Summary of density and band gap for crystals that contain phosphorus

This memo reports the density and band gap of 18 crystals that contain phosphorus. All values were calculated with PW91 using GPAW 26.7.0.

```
crystal,density (g/cm³),band gap (eV)
BP (wurtzite),2.95,1.1
Mg4SnPbP4 (I-42m),4.15,0.0
BP (zinc blende),2.95,1.3
In4As3P (P-43m),5.19,0.0
Ga3As2P (Imm2),4.70,0.5
Al2Ga2As3P (Fmm2),4.06,1.1
AlIn3As3P (Amm2),4.83,0.2
SnP (rock salt),5.70,0.0
GaP (wurtzite),3.94,1.3
Ga6Sb3AsP2 (Pm),4.93,0.0
GaInP2 (R3m),4.31,0.5
AlGaAsP (I2_12_12_1),3.77,1.3
AlGaSbP (R3m),4.12,0.3
Al3InAs3P (Amm2),3.89,1.4
NiP2 (C2/c),4.46,0.4
YPbPS (P4/mmm),6.07,0.0
GaIn3AsP3 (Pmm2),4.72,0.2
GaP (WC type),4.61,0.0
```

The data indicate that band gap and density tend to move in opposite directions. A larger band gap is mostly accompanied by a lower density. The tendency is not followed by Ga3As2P and Mg4SnPbP4. Here Ga3As2P has the larger band gap, 0.5 eV compared with 0.0 eV, while its density of 4.70 g/cm³ is higher than the value of 4.15 g/cm³ for Mg4SnPbP4.